This table holds calculated density of states near the Fermi level and Fermi velocity for 6 crystals of the NiAs type. The method is MS2, and the program is VASP 6.6.1. The geometries come from an earlier relaxation with PBEsol, not from the method used for the values. The mean atomic mass is not a calculated result. It follows from the formula.

```
crystal,DOS within 0.2 eV of the Fermi level (states/eV per atom),mean Fermi velocity (×10⁵ m/s),mean atomic mass (u)
AuSn,0.32,11.546,157.84
MnTe,0.54,5.047,91.27
CuSn,0.31,11.965,91.13
CrTe,0.60,3.867,89.80
MnAs,0.55,4.291,64.93
MoN,0.45,7.161,54.98
```

The density of states near the Fermi level ranges from 0.31 states/eV per atom for CuSn up to 0.60 states/eV per atom for CrTe. Without exception, the crystal that ranks higher by Fermi velocity ranks lower by density of states near the Fermi level, so one order is the reverse of the other.